## Maximum shift of a host atom and gap between filled and empty levels for a set of point defects in crystals that contain boron

The table below gives the maximum shift of a host atom and gap between filled and empty levels of 19 point defects in crystals that contain boron, calculated with PBEsol in the unnamed plane-wave code.

```
crystal,crystal structure,defect,max. shift of a host atom (Å),gap between filled and empty levels (eV)
B6PN5,P31m,"O interstitial, cell of 37 atoms",0.60,2.3
SnPbB2O6,R-3,"Pb-on-Sn antisite, cell of 40 atoms",0.10,2.0
KBe2BO3F2,R32,"F vacancy, cell of 35 atoms",0.08,0.6
FeBO3,R-3c,"O interstitial, cell of 41 atoms",0.73,0.6
GaBAs2,R3m,"As-on-B antisite, cell of 28 atoms",0.44,0.4
B4C,R-3m,"C vacancy (2-fold site), cell of 59 atoms",0.26,0.3
AlInBAs3,Imm2,"Al-on-In antisite, cell of 30 atoms",0.16,0.3
AlBN2,Pmc2_1,"N vacancy (next to 2 Al and 2 B), cell of 63 atoms",0.27,0.3
NaMgBO3,C2/c,"B vacancy, cell of 35 atoms",0.56,0.3
Sc3Al3GaIn4BN12,P3,"In vacancy (site 3 of 4), cell of 23 atoms",0.12,0.2
AlBSbAs,P1,"As-on-Sb antisite (next to 2 Al and 2 B), cell of 48 atoms",0.17,0.1
Ga4BSb2As3,R3m,"B-on-Ga antisite (site 1 of 4), cell of 40 atoms",0.27,0.0
AlGa2BAs4,P3m1,"B-on-Ga antisite (site 1 of 2), cell of 32 atoms",0.30,0.0
GaBO3,R-3c,"Ga vacancy, cell of 39 atoms",0.14,0.0
GaB2As2N,P3m1,"B vacancy (next to 1 N), cell of 53 atoms",0.22,0.0
Al6GaBP8,F-43m,"Al-on-P antisite (next to 1 B), cell of 32 atoms",0.26,0.0
BaInBO3F2,P-62c,"Ba vacancy, cell of 47 atoms",0.25,0.0
BSb,zinc blende,"Cu interstitial, cell of 33 atoms",0.08,0.0
BN,wurtzite,"N interstitial, cell of 37 atoms",0.61,0.0
```

The O interstitial in B6PN5 and the N interstitial in BN have nearly the same maximum shift of a host atom (0.60 Å and 0.61 Å) but clearly different values of gap between filled and empty levels (2.3 eV and 0.0 eV). In this table, the maximum shift of a host atom and the gap between filled and empty levels do not appear to be related in any clear way.